## Crystals of space group Pm-3m and their Poisson's ratio, mean nearest-neighbour distance and Young's modulus

The following table gives Poisson's ratio, mean nearest-neighbour distance and Young's modulus for 10 crystals of space group Pm-3m. Each value is a calculated one. The method is PBE, and the program is VASP.

```
crystal,Poisson's ratio,mean nearest-neighbour distance (Å),Young's modulus (GPa)
TcN,0.2847,2.02,423.01
ZnCo3C,0.2807,2.02,291.15
V4CN3,0.2690,2.06,435.60
KNa3F4,0.2474,2.48,59.32
Ba3CdF8,0.4082,2.53,34.04
Na4BrF3,0.2434,2.60,47.84
Sc3GaGe,0.2399,2.72,90.47
Ba3CdO4,0.2858,2.73,91.65
Li4I3Cl,0.2437,2.93,32.84
CsK3Cl4,0.2746,3.31,20.12
```

In most cases, a larger mean nearest-neighbour distance comes with a lower Young's modulus. Ba3CdO4 and Ba3CdF8 break the pattern. The mean nearest-neighbour distance is 2.73 Å for Ba3CdO4 and 2.53 Å for Ba3CdF8. The Young's modulus is 91.65 GPa for Ba3CdO4 and 34.04 GPa for Ba3CdF8, so that of Ba3CdO4 is higher.